The table holds calculated Fermi velocities. It covers 15 crystals of two elements. The method is LDA, and the program is Elk 10.4.9. Before these calculations, all structures had been relaxed with PBEsol. Unlike the other columns, the mean atomic mass needs no calculation. It is fixed by the formula.

```
crystal,structure,mean atomic mass (u),mean Fermi velocity (×10⁵ m/s)
AgF,rock salt,63,2.155
Y2C,R-3m,63,2.299
TiS,NiAs type,40,2.757
AuPd3,Cmmm,129,2.771
Ba2N,R-3m,96,2.781
NiCu,P4/mmm,61,2.981
Hf2W,Fmmm,180,3.588
Hf2Au,I4/mmm,185,4.921
CoSi,NiAs type,44,5.488
YC2,P6/mmm,38,6.373
TiN,rock salt,31,7.269
YBi,rock salt,149,7.373
AlAu2,I4/mmm,140,11.566
AlSb,R-3m,74,13.332
CaTe3,P4/mmm,106,15.283
```

The mean atomic mass does not follow the Fermi velocity in any clear way here. Compare TiN with YBi. Their Fermi velocities nearly match, at 7.269 ×10⁵ m/s and 7.373 ×10⁵ m/s. Their mean atomic masses do not, at 31 u and 149 u. The Fermi velocity ranges from 2.155 ×10⁵ m/s for AgF to 15.283 ×10⁵ m/s for CaTe3.